## Calculated volume per atom, Fermi velocity and density of states near the Fermi level of crystals of three elements

We calculated the volume per atom, Fermi velocity and density of states near the Fermi level of 13 crystals of three elements with LDA, using VASP 6.6.1. The results are given in the table.

| crystal | structure | volume per atom (Å³) | mean Fermi velocity (×10⁵ m/s) | DOS within 0.2 eV of the Fermi level (states/eV per atom) |
|---|---|---|---|---|
| CuAu2Sn | Heusler | 16.87 | 9.39 | 0.264 |
| Ni2AuBi | F-43m | 15.71 | 3.94 | 0.763 |
| InCuPd2 | P4/mmm | 14.56 | 6.67 | 0.217 |
| NiCuRh2 | Cm | 12.03 | 2.06 | 1.459 |
| Al2RhIr | P4/mmm | 13.04 | 4.57 | 0.267 |
| Ni2CuSn | Heusler | 12.46 | 6.54 | 0.510 |
| Cu2RhIr | P3m1 | 12.57 | 3.75 | 0.914 |
| NiCuRu2 | P3m1 | 12.11 | 3.26 | 1.038 |
| Cu2PdSn | P-6m2 | 15.93 | 7.67 | 0.445 |
| TiVSi2 | Pmm2 | 13.40 | 4.55 | 0.566 |
| Al2CoIr | P4/mmm | 12.13 | 3.55 | 0.353 |
| Li2MgPb | Heusler | 18.57 | 8.67 | 0.239 |
| Hg2SeS | R-3m | 21.09 | 5.95 | 0.477 |

In general, a higher Fermi velocity goes with a larger volume per atom, with some exceptions. The tendency does not hold for Ni2CuSn and Ni2AuBi. Although the Fermi velocity of Ni2CuSn is higher (6.54 ×10⁵ m/s against 3.94 ×10⁵ m/s), its volume per atom is smaller (12.46 Å³ against 15.71 Å³).